Calculated maximum atomic spin moment and density of states near the Fermi level of point defects in crystals that contain iron

The table below lists the maximum atomic spin moment and density of states near the Fermi level of 9 point defects in crystals that contain iron, calculated with r2SCAN in Quantum ESPRESSO. Prior to these calculations, all structures were relaxed with PBEsol.

| crystal | crystal structure | defect | max. spin moment of an atom (μB) | DOS within 0.4 eV of the Fermi level (states/eV per atom) |
|---|---|---|---|---|
| MnFe2Ni9 | P4/mmm | 11.1% Li | 3.71 | 0.49 |
| Ba2NbFeO6 | P4/mmm | O vacancy (next to 1 Fe and 1 Nb), cell of 29 atoms | 3.65 | 0.17 |
| Fe6CoPt | P4/mmm | 16.7% Mn | 3.52 | 0.54 |
| Fe2Ni5Pt | Cmmm | 25% Ru | 3.39 | 0.63 |
| FeNi3 | Cu3Au type | 11.1% Mo | 3.36 | 0.58 |
| FeCoNiPd | Pmmm | 25% Cu | 3.34 | 0.49 |
| FeCo5 | P-6m2 | 20% Al | 2.99 | 0.81 |
| Fe | R-3m | 11.1% Co, +4.5% biaxial strain in the (111) plane | 2.94 | 0.58 |
| FeB4 | Pnnm | 12.5% P | 1.13 | 0.26 |

Sorting the crystals by maximum atomic spin moment does not bring out any consistent trend in the density of states near the Fermi level. For MnFe2Ni9 with 11.1% Li and the O vacancy in Ba2NbFeO6, the maximum atomic spin moment values of 3.71 μB and 3.65 μB are nearly equal, whereas the density of states near the Fermi level values of 0.49 states/eV per atom and 0.17 states/eV per atom are not. The largest maximum atomic spin moment in the table belongs to MnFe2Ni9 with 11.1% Li (3.71 μB), the smallest to FeB4 with 12.5% P (1.13 μB).